**Crystals that contain lutetium: minimum direct gaps**

Below are 11 crystals that contain lutetium with their minimum direct gaps. The values come from LDA calculations in FLEUR. The geometries used here come from relaxations with r2SCAN. Unlike the other columns, the mean atomic mass comes directly from the formula.

| crystal | structure | minimum direct gap (eV) | mean atomic mass (u) |
|---|---|---|---|
| Lu2Te3 | R-3c | 1.22 | 146.55 |
| Lu2Se3 | R-3c | 2.08 | 117.37 |
| LiLuRhSb | F-43m | 0.74 | 101.64 |
| Lu2H2C | I-4m2 | 1.34 | 72.79 |
| KLuS2 | R-3m | 2.94 | 69.55 |
| LuCuO2 | R-3m | 2.70 | 67.63 |
| Lu4Ti3O12 | R-3 | 2.64 | 54.50 |
| LuAl2BiO6 | P4/mmm | 3.02 | 53.39 |
| LaLuSc2O6 | P-3m1 | 3.00 | 49.98 |
| Lu2Si2O7 | Fd-3m | 5.15 | 47.10 |
| LaLuAl2O6 | P4/mmm | 3.59 | 46.38 |

Of all the entries, Lu2Si2O7 has the largest minimum direct gap, at 5.15 eV. The smallest is that of LiLuRhSb, at 0.74 eV. Crystals with a larger minimum direct gap mostly have a lower mean atomic mass. Compare KLuS2 with Lu4Ti3O12: the minimum direct gap is 2.94 eV and 2.64 eV respectively, so KLuS2 has the larger minimum direct gap, yet its mean atomic mass is higher (69.55 u against 54.50 u). Crystals that contain oxygen (6 of them) have an average minimum direct gap of 3.35 eV, and the others one of 1.66 eV.